**Calculated values of band gap, density and volume per atom across crystals that contain boron**

What follows is a table of band gap, density and volume per atom for 15 crystals that contain boron, computed with VASP at the MS-B86bl level.

\begin{tabular}{lrrr}
\hline
crystal & band gap (eV) & density (g/cm³) & volume per atom (Å³) \\
\hline
HfB (Cmcm) & 0.00 & 12.2 & 12.9 \\
NbB (Cmcm) & 0.00 & 7.6 & 11.4 \\
NiB (Cmcm) & 0.00 & 7.3 & 7.9 \\
Ni2BC (Amm2) & 0.00 & 7.3 & 8.0 \\
Ni2BC (C2/m) & 0.00 & 7.2 & 8.1 \\
InBSb2 (P3m1) & 0.00 & 5.9 & 26.0 \\
Ga3In4BSb8 (P3m1) & 0.00 & 5.6 & 30.8 \\
BAs (wurtzite) & 1.35 & 5.1 & 13.9 \\
B4As3P (Cm) & 1.28 & 4.7 & 13.3 \\
TiB (Cmcm) & 0.00 & 4.6 & 10.7 \\
B2AsP (Cm) & 1.27 & 4.1 & 12.8 \\
B4AsP3 (Cm) & 1.32 & 3.6 & 12.3 \\
AlBN2 (Pmn2\_1) & 4.53 & 3.4 & 8.1 \\
BP (wurtzite) & 1.33 & 3.0 & 11.8 \\
Al2BP3 (P3m1) & 1.39 & 2.4 & 17.8 \\
\hline
\end{tabular}

- Among the crystals listed, the largest volume per atom belongs to Ga3In4BSb8 (30.8 Å³) and the smallest volume per atom to NiB (7.9 Å³).
- In this table, the volume per atom and the density show no clear relation to each other.
- The density of a crystal follows from two quantities, the mean atomic mass and the volume per atom, as their quotient. When mass is given in u and volume in Å³, a factor of 1.6605 converts the result to g/cm³.
- The mean volume per atom is 8.0 Å³ among the 3 crystals that contain nickel and 15.2 Å³ among the rest.
- HfB and B2AsP have nearly the same volume per atom, 12.9 Å³ and 12.8 Å³, but clearly different densities, 12.2 g/cm³ and 4.1 g/cm³.